## A computational survey of minimum optical phonon frequency, shear modulus and elastic constant C44 in crystals of four elements

The following table summarizes calculated minimum optical phonon frequency, shear modulus and elastic constant C44 for 14 crystals of four elements. The calculations employed SevenNet-0 as implemented in SevenNet. Values of the mean atomic mass follow from the formula of each crystal and are not calculation results.

```
crystal             mean atomic mass (u)  min. optical phonon at Γ (cm⁻¹)  shear modulus (GPa)  C44 (GPa)
KGeI2Br (P4/mmm)                   89.09                           -126.9                   10          7
CoNiRu2Si8 (R-3m)                  45.37                             26.1                    5         11
Ba3Cd3SiGe2 (R32)                 102.51                             44.8                   15         12
GaIn2BiS6 (R3)                     70.07                             42.0                   15         14
K2NiAgF6 (Fm-3m)                   35.87                            -57.7                   14         15
NiPdSiGe (P4mm)                    66.46                             59.2                   19         17
Sc2GaInS6 (R3)                     46.68                             74.2                   25         23
AlNiAgRu (F-43m)                   73.65                            109.1                   12         32
SrCaCo2O4 (I4/mmm)                 38.70                           -151.5                   39         34
TiNbRhMo (F-43m)                   84.91                             75.6                   28         34
Ti4CrFe2Cu (R3m)                   52.34                             83.8                   15         35
ScAl4GaN6 (P3m1)                   25.55                             79.3                   83         70
Sr2HfSnO6 (P4/m)                   56.84                             54.7                   85         84
SrTi2SnO6 (Fm-3m)                  39.81                           -191.8                   89         89
```

The minimum optical phonon frequency ranges from -191.8 cm⁻¹ for SrTi2SnO6 to 109.1 cm⁻¹ for AlNiAgRu. The present results reveal no clear association between elastic constant C44 and minimum optical phonon frequency. The mean minimum optical phonon frequency is -96.2 cm⁻¹ for the 3 crystals that contain strontium and 37.2 cm⁻¹ for all others. Imaginary phonon frequencies are listed in the table as negative values. A structure that exhibits them cannot be regarded as stable in its present form.